### Table of density and volume per atom for crystals of space group Pm

Below you find the density and volume per atom of 8 crystals of space group Pm. None of these values were measured. They were calculated with PBE+D3(BJ) in VASP 6.6.1. The average atomic mass is given for reference. It follows from the formula of each crystal. Keep one limit in mind. These calculations do not show whether all of these crystals can be made. Some are known only on paper.

```
crystal	mean atomic mass (u)	density (g/cm³)	volume per atom (Å³)
Zr2I3Br3	100.36	4.93	33.84
NbVSe5	76.96	4.73	27.03
Al3GaIn4Se5S3	68.81	4.43	25.80
Sb8Se3S9	74.98	5.16	24.13
PtSnTeSeS2	97.41	7.24	22.36
Mo4TeSe6S	84.77	7.04	19.98
WMo3Te2SeS5	80.51	6.87	19.46
Pt2Se3S	109.86	9.51	19.18
```

Let us start with the volume per atom. Zr2I3Br3 has the largest volume per atom in the table, at 33.84 Å³. Pt2Se3S has the smallest, at 19.18 Å³. Now compare the volume per atom with the density. Crystals with a larger volume per atom mostly have a lower density. This is a tendency, not a strict rule. The trend has exceptions, and Zr2I3Br3 and Al3GaIn4Se5S3 are one example. Zr2I3Br3 has a larger volume per atom than Al3GaIn4Se5S3 (33.84 Å³ versus 25.80 Å³). Still, the density of Zr2I3Br3 is higher (4.93 g/cm³ versus 4.43 g/cm³). At first this result may look odd. The crystal Zr2I3Br3 has the larger volume per atom, but it is denser than Al3GaIn4Se5S3. The explanation is the mean atomic mass: 100.36 u for Zr2I3Br3 and 68.81 u for Al3GaIn4Se5S3. Density is mean atomic mass over volume per atom. So the heavier atoms of Zr2I3Br3 account for its higher density. The volume per atom hardly differs between WMo3Te2SeS5 (19.46 Å³) and Pt2Se3S (19.18 Å³). The density differs clearly: 6.87 g/cm³ for WMo3Te2SeS5, 9.51 g/cm³ for Pt2Se3S.